Let us work through a set of 9 crystals that contain aluminium. Their band gaps were calculated with PySCF 2.15.1 at the PBEsol0 level and are listed below. Keep in mind that the geometries come from an earlier relaxation with PBE. The mean atomic mass is not a result of the calculations. It follows directly from the chemical formula.

| crystal | band gap (eV) | mean atomic mass (u) |
|---|---|---|
| Al2PN (Pmc2_1) | 2.01 | 24.74 |
| Al2GaP3 (P3m1) | 2.91 | 36.10 |
| Al3InP4 (P3m1) | 2.83 | 39.96 |
| InAlN2 (P3m1) | 2.54 | 42.45 |
| InAlN2 (P-4m2) | 2.76 | 42.45 |
| Al4SbAs3 (R3m) | 1.88 | 56.81 |
| AlBSb2 (P-4m2) | 1.20 | 70.33 |
| Al3BiAs2 (P3m1) | 1.00 | 73.30 |
| InAlSb2 (P-4m2) | 1.52 | 96.33 |

If we sort by band gap, Al2GaP3 comes out on top with 2.91 eV and Al3BiAs2 ends up last with 1.00 eV. In most rows, the band gap is smaller when the mean atomic mass is higher. This is a tendency rather than a strict rule. Compare Al3InP4 and Al2PN. Al3InP4 has the higher mean atomic mass, 39.96 u against 24.74 u. But its band gap, 2.83 eV, is larger than the 2.01 eV of Al2PN. If we pick out the 3 crystals that contain antimony, their mean band gap is 1.53 eV, compared with 2.34 eV for the remaining ones.